This table collects the calculated elastic constant C12, band gap and elastic constant C33 of 8 crystals of three elements. CP2K 2026.2 serves for all calculations, which use PBE+D3(BJ).

\begin{tabular}{lrrr}
\hline
crystal & C12 (GPa) & band gap (eV) & C33 (GPa) \\
\hline
Cd2SbCl (R3m) & 40.9 & 0.000 & 25.3 \\
BaHgO2 (R-3m) & 27.6 & 2.254 & 134.7 \\
InAuSb2 (R3m) & 49.7 & 0.000 & 56.2 \\
BiSbSe3 (R3m) & 24.3 & 0.000 & 49.3 \\
Al3As2P (I-4m2) & 29.8 & 1.548 & 116.0 \\
Rb4PBr (P-6m2) & 19.4 & 0.000 & 18.9 \\
GaPO4 (I-4) & -4.6 & 4.564 & 59.2 \\
Zn2SeS (R3m) & 48.7 & 1.419 & 126.0 \\
\hline
\end{tabular}

A larger band gap mostly goes with a higher elastic constant C33 in this set. One exception is GaPO4: its band gap is larger than that of Zn2SeS (4.564 eV against 1.419 eV), yet its elastic constant C33 is lower (59.2 GPa against 126.0 GPa). Averaged over the 3 crystals that contain antimony, the band gap is 0.000 eV. The other crystals give a mean of 1.957 eV.